The table lists the electronic permittivity and Young's modulus of 9 crystals that contain bromine, all calculated with PBEsol in the unnamed plane-wave code.

| crystal | structure | electronic relative permittivity | Young's modulus (GPa) |
|---|---|---|---|
| Bi2IBrO2 | Pmn2_1 | 7.474 | 43.60 |
| Th2BrN2Cl | P4mm | 6.355 | 108.47 |
| MgSn2Br6 | P-31m | 5.513 | 29.18 |
| MgSnPbBr6 | P312 | 5.255 | 29.68 |
| La2Br5Cl | Pm | 4.533 | 42.42 |
| CsRb3Pb4Br12 | Pm | 4.128 | 18.75 |
| CsKAg4IBrCl4 | Pm | 3.507 | 9.05 |
| Na3LiAgBr2Cl3 | Imm2 | 3.282 | 35.06 |
| Cs5RbBr6 | P-3m1 | 2.648 | 15.16 |

The electronic permittivity spans from 2.648 for Cs5RbBr6 to 7.474 for Bi2IBrO2. Crystals with a higher electronic permittivity mostly have a higher Young's modulus as well. MgSn2Br6 and La2Br5Cl go against this tendency. MgSn2Br6 has the higher electronic permittivity (5.513 against 4.533), yet its Young's modulus, 29.18 GPa, is lower than that of La2Br5Cl, 42.42 GPa.